**Crystals that contain phosphorus: elastic constant C13, elastic constant C33 and shear modulus**

All elastic constant C13, elastic constant C33 and shear modulus values in the following table come from MACE-MPA-0 calculations in MACE. The table covers 15 crystals that contain phosphorus.

```
crystal             C13 (GPa)  C33 (GPa)  shear modulus (GPa)
Ga2In3AsP4 (R3m)           39     123.56                   30
GaIn2As2P (P3m1)           34     111.18                   25
BaMg2P2 (P-3m1)            35     104.40                   39
Ga2BP3 (P3m1)              51     182.66                   43
Y2PN (P4/mmm)              51     235.28                   73
LaNiBP (P4/nmm)            64     151.02                   38
GaB6P7 (R3m)               73     283.68                   72
SrMgCuP2 (P3m1)            31     114.17                   33
Ba3ZnP2Te (P4/mmm)         12      68.01                   17
CaMgNb2P4 (P4/mmm)         25     248.72                   53
Ag3PO3 (R3c)               56     151.21                   15
TaNb3P3C (R3m)            121     178.93                   64
Al2GaP2N (P3m1)            67     227.42                   46
In3B2As3P2 (R3m)           45     145.68                   23
Al4SbAs2P (R3m)            47     135.58                   33
```

No crystal in the table has an elastic constant C33 above that of GaB6P7 (283.68 GPa) or below that of Ba3ZnP2Te (68.01 GPa). A higher shear modulus tends to come with a higher elastic constant C33 here, although the pattern is not strict. There are exceptions, such as BaMg2P2 and Ag3PO3: BaMg2P2 has the higher shear modulus (39 GPa against 15 GPa), yet its elastic constant C33 is lower (104.40 GPa against 151.21 GPa).

Whether all of these crystals can be made is not something these calculations show. Some of them exist only on paper.